Films that contain sulfur and their minimum direct gap and surface energy

Below you'll find 9 films that contain sulfur with their minimum direct gap and surface energy. These are calculated values. The method was r2SCAN, run in VASP.

```
crystal         crystal structure    film  minimum direct gap (eV)  surface energy (J/m²)
BeS(110)              zinc blende  15.5 Å                      3.8                  0.697
BaLi2GeS4(100)              I-42m  10.0 Å                      2.7                  0.509
ZnCd2S3(100)                   C2   6.0 Å                      2.4                  0.502
NaS(11-20)               P6_3/mmc   6.7 Å                      1.7                  0.476
Cd5SeS4(100)                 Imm2   8.3 Å                      2.0                  0.426
SnS2(001)                   Fd-3m  10.4 Å                      1.2                  0.393
Cd3TeSeS(100)                Imm2   6.5 Å                      1.6                  0.364
Pb2TeS(11-20)                R-3m   8.7 Å                      1.5                  0.264
ZnHgSeS(11-20)               P3m1   8.1 Å                      1.7                  0.255
```

The minimum direct gap of BeS(110) is the largest here, 3.8 eV. The minimum direct gap of SnS2(001) is the smallest, 1.2 eV. Crystals with a larger minimum direct gap mostly have a higher surface energy as well. It is a tendency, not a strict rule. Against this, ZnHgSeS(11-20) has a larger minimum direct gap than SnS2(001) (1.7 eV against 1.2 eV). Its surface energy, 0.255 J/m², is lower than that of SnS2(001), 0.393 J/m².